For 11 crystals of space group P4/mmm that contain sulfur, the lattice parameter a and density of states near the Fermi level come from calculations with PBEsol in Quantum ESPRESSO. The table collects them. Unlike the other columns, the mean atomic mass was not calculated. It is taken from the formula.

```
crystal    mean atomic mass (u)  a (Å)  DOS within 0.2 eV of the Fermi level (states/eV per atom)
ScP2S4Cl                   33.8  4.435                                                       0.28
ScP2S4Br                   39.4  4.402                                                       0.28
ScP2S4I                    45.3  4.387                                                       0.28
LiInS                      51.3  3.494                                                       0.31
RbCu4S3                    54.5  3.835                                                       0.49
TlCu4S3                    69.3  3.782                                                       0.47
MgHgS2                     72.3  3.785                                                       0.22
Zn2TeS                     72.6  3.810                                                       0.32
BaTi2Sb2S                  84.8  4.675                                                       0.92
CdHgTeS                   118.2  4.044                                                       0.31
Hg2SeS                    128.1  3.938                                                       0.46
```

BaTi2Sb2S has the largest lattice parameter a in the table, 4.675 Å. LiInS has the smallest, 3.494 Å. The data give no clear trend between the mean atomic mass and the lattice parameter a. The mean lattice parameter a is 4.408 Å for the 3 crystals that contain phosphorus, and 3.920 Å for the others. Consider the series ScP2S4Cl 4.435 Å, ScP2S4Br 4.402 Å, ScP2S4I 4.387 Å. One element moves down its group, and the lattice parameter a goes down each time.